### Calculated change in volume per atom and distance to the site's neighbours for point defects in crystals that contain nitrogen

This record gives calculated change in volume per atom and distance to the site's neighbours for 16 point defects in crystals that contain nitrogen. The calculations were run in MACE with MACE-MPA-0.

```
crystal,crystal structure,defect,change in volume (%),mean distance to neighbours (Å)
Ge2SiN4,Pm,6.25% O,0.83,1.9338
Si2GeN4,Pm,"Sb-doped, cell of 28 atoms",2.64,1.9442
Si3Ge3N8,R3,"Sb-doped, cell of 28 atoms",3.30,1.9993
AlIn2N3,P3m1,"Ge-doped, cell of 36 atoms",0.97,2.0060
Al2Ga3InN6,P3m1,5.56% C,0.64,2.0467
MoN2,P6_3/mmc,"V-doped, cell of 24 atoms",-1.39,2.1030
Zr3Hf3N4O6,Cm,16.7% V,-1.48,2.1134
GaIn3N4,P3m1,"Sn-doped, cell of 32 atoms",1.54,2.1575
Hf2Ti3N5,C2/m,"C-doped, cell of 30 atoms",0.13,2.1582
YSc4N5,Immm,12.5% Ti,-2.38,2.1944
TaNb3V2N6,P3m1,11.1% W,-0.77,2.1996
AlGa2N3,Cmc2_1,"Hg-doped, cell of 24 atoms",3.76,2.2001
ZrN,NiAs type,12.5% Hf,-0.73,2.2722
Zn2SiGeN4,Pc,12.5% S,7.42,2.2814
Zr4HfN5,R-3m,8.33% Sn,0.70,2.3059
YScIn2N4,Pmmm,"Mg-doped, cell of 32 atoms",-1.98,2.3524
```

The change in volume per atom was largest for Zn2SiGeN4 with 12.5% S (7.42 %) and smallest for YSc4N5 with 12.5% Ti (-2.38 %). No clear relation between the distance to the site's neighbours and the change in volume per atom was found in this table. A mean change in volume per atom of 3.55 % was found for the 4 crystals that contain germanium, compared with -0.08 % for the remainder. ZrN with 12.5% Hf (2.2722 Å) and Zn2SiGeN4 with 12.5% S (2.2814 Å) were nearly equal in distance to the site's neighbours. The change in volume per atom, however, was -0.73 % for ZrN with 12.5% Hf and 7.42 % for Zn2SiGeN4 with 12.5% S.